## Formation energy and lattice parameter a of selected crystals of space group P3m1 that contain tellurium

The table lists the formation energy and lattice parameter a of 14 crystals of space group P3m1 that contain tellurium, calculated with LDA in SIESTA 5.4.2. The mean atomic mass is not a calculated result. It follows from the formula.

| crystal | mean atomic mass (u) | formation energy (eV/atom) | a (Å) |
|---|---|---|---|
| LiInTe2 | 94 | −0.522 | 4.47 |
| Mg3Zn3Te5Se | 82 | −0.544 | 4.34 |
| Pb3TeSeS | 143 | −0.570 | 4.33 |
| Bi5SbTe7Se2 | 148 | −0.247 | 4.31 |
| Zn2Cd4Te3Se3 | 100 | −0.328 | 4.27 |
| Ge2SbAsTe5 | 109 | −0.092 | 4.16 |
| SbAs5Te7Se2 | 103 | −0.055 | 4.05 |
| GeSn2Te3SeS2 | 93 | −0.187 | 4.03 |
| Pt2Te2SeS | 126 | −0.353 | 3.85 |
| Li2Ga2TeSe3 | 65 | −0.566 | 3.84 |
| WMo2SnTe8 | 126 | −0.083 | 3.52 |
| VWMo2Te8 | 121 | −0.181 | 3.51 |
| ZrMo3Te3Se5 | 96 | −0.504 | 3.48 |
| NbMoTeSe3 | 92 | −0.671 | 3.41 |

The extremes of lattice parameter a are LiInTe2 with 4.47 Å and NbMoTeSe3 with 3.41 Å. No clear link between the lattice parameter a and the mean atomic mass can be seen here. Crystals that contain molybdenum (4 of them) have an average lattice parameter a of 3.48 Å, and the others one of 4.17 Å. Bi5SbTe7Se2 (4.31 Å) and Zn2Cd4Te3Se3 (4.27 Å) are close in lattice parameter a. Their mean atomic masses, 148 u and 100 u, are not.